# Crystals of space group Pm that contain silicon: lattice parameter a, lattice parameter b and formation energy

This table holds calculated lattice parameter a, lattice parameter b and formation energy for 15 crystals of space group Pm that contain silicon. The method is PW91, the program SIESTA.

```json
[
  {"crystal": "Zr2Si3GeN8", "a (Å)": 7.841, "b (Å)": 3.138, "formation energy (eV/atom)": -1.03},
  {"crystal": "PdPtSiGe", "a (Å)": 5.840, "b (Å)": 3.580, "formation energy (eV/atom)": -0.49},
  {"crystal": "NiRu3Si3Ge", "a (Å)": 5.749, "b (Å)": 3.026, "formation energy (eV/atom)": -0.43},
  {"crystal": "NiPd3Si3Ge", "a (Å)": 5.657, "b (Å)": 3.412, "formation energy (eV/atom)": -0.43},
  {"crystal": "Ni2Pd2SiGe3", "a (Å)": 5.638, "b (Å)": 3.516, "formation energy (eV/atom)": -0.34},
  {"crystal": "NiPd2PtSi4", "a (Å)": 5.575, "b (Å)": 3.487, "formation energy (eV/atom)": -0.50},
  {"crystal": "PdPtIr2Si2Ge2", "a (Å)": 5.570, "b (Å)": 3.638, "formation energy (eV/atom)": -0.48},
  {"crystal": "CoNi2AuSi4", "a (Å)": 5.352, "b (Å)": 3.454, "formation energy (eV/atom)": -0.29},
  {"crystal": "Ni2Ir2Si3Ge", "a (Å)": 5.334, "b (Å)": 3.476, "formation energy (eV/atom)": -0.49},
  {"crystal": "CoNi2IrSi4", "a (Å)": 5.329, "b (Å)": 3.267, "formation energy (eV/atom)": -0.53},
  {"crystal": "CoNi2PtSi4", "a (Å)": 5.306, "b (Å)": 3.367, "formation energy (eV/atom)": -0.52},
  {"crystal": "Co3NiSi3Ge", "a (Å)": 5.269, "b (Å)": 3.160, "formation energy (eV/atom)": -0.39},
  {"crystal": "ZrTiSiGe", "a (Å)": 5.261, "b (Å)": 3.796, "formation energy (eV/atom)": -0.74},
  {"crystal": "Ni4Si3Ge", "a (Å)": 5.250, "b (Å)": 3.397, "formation energy (eV/atom)": -0.41},
  {"crystal": "TiCo2IrSi4", "a (Å)": 5.195, "b (Å)": 3.720, "formation energy (eV/atom)": -0.39}
]
```

The largest lattice parameter a in the table belongs to Zr2Si3GeN8, 7.841 Å, the smallest to TiCo2IrSi4, 5.195 Å. The lattice parameter a does not follow the lattice parameter b in any clear way here.